For 12 crystals of space group P6_3, band gap and volume per atom were computed using PBEsol in Quantum ESPRESSO 7.5, and the results are collected below.

```json
[
  {"crystal": "SiGeO4", "band gap (eV)": 4.35, "volume per atom (Å³)": 16.554},
  {"crystal": "SnSiO4", "band gap (eV)": 3.07, "volume per atom (Å³)": 19.148},
  {"crystal": "AgIO3", "band gap (eV)": 2.03, "volume per atom (Å³)": 16.180},
  {"crystal": "CuIO3", "band gap (eV)": 1.18, "volume per atom (Å³)": 14.044},
  {"crystal": "LiNbO3", "band gap (eV)": 3.19, "volume per atom (Å³)": 9.868},
  {"crystal": "CsNaBeF4", "band gap (eV)": 6.36, "volume per atom (Å³)": 17.825},
  {"crystal": "SiCO4", "band gap (eV)": 6.12, "volume per atom (Å³)": 11.572},
  {"crystal": "Si3Sb4", "band gap (eV)": 0.00, "volume per atom (Å³)": 31.434},
  {"crystal": "RbNaBeF4", "band gap (eV)": 6.25, "volume per atom (Å³)": 16.438},
  {"crystal": "YH3O3", "band gap (eV)": 4.02, "volume per atom (Å³)": 8.323},
  {"crystal": "InIO3", "band gap (eV)": 0.00, "volume per atom (Å³)": 15.130},
  {"crystal": "KAlSiO4", "band gap (eV)": 4.56, "volume per atom (Å³)": 14.438}
]
```

Between YH3O3 (8.323 Å³) and Si3Sb4 (31.434 Å³) lies the whole spread of volume per atom in this table. For these entries, volume per atom and band gap appear unrelated. Compare AgIO3 and RbNaBeF4. Their volumes per atom almost match (16.180 Å³, 16.438 Å³), while their band gaps differ clearly (2.03 eV, 6.25 eV).